Volume per atom and density in crystals that contain hafnium

Here we look at 10 crystals that contain hafnium. The table shows their volume per atom and density. We calculated these values with r2SCAN+D3(BJ), using VASP. The mean atomic mass is not a calculated result. It follows directly from the chemical formula.

```
crystal	structure	mean atomic mass (u)	volume per atom (Å³)	density (g/cm³)
ZrHf2Se4S2	Cm	92	24.314	6.285
Hf2Se2C	I4/mmm	105	22.160	7.897
HfTaSnTe6	P3m1	138	30.194	7.600
Hf4Te3Se3S2	P3m1	116	26.273	7.362
Hf3NbS8	P2/m	74	21.392	5.724
ZrHf2S6	P-31m	71	22.352	5.287
Hf2TiTe6	P-3m1	130	29.361	7.355
HfPtS4	P-3m1	84	20.489	6.778
Zr2HfSe3S3	P3m1	77	23.925	5.352
HfS3	P2_1/m	69	20.230	5.636
```

- Let us start with the volume per atom. HfTaSnTe6 has the largest volume per atom in the table, at 30.194 Å³. HfS3 has the smallest, at 20.230 Å³.
- A pattern appears when we sort by mean atomic mass. As the mean atomic mass becomes higher, the volume per atom mostly becomes larger. Some crystals may break the pattern.
- The trend has exceptions, and HfPtS4 and ZrHf2S6 are one example. HfPtS4 has a higher mean atomic mass than ZrHf2S6 (84 u versus 71 u). Still, the volume per atom of HfPtS4 is smaller (20.489 Å³ versus 22.352 Å³).
- Let us compare averages. The 3 crystals that contain tellurium have a mean volume per atom of 28.609 Å³. The rest have a mean volume per atom of 22.123 Å³.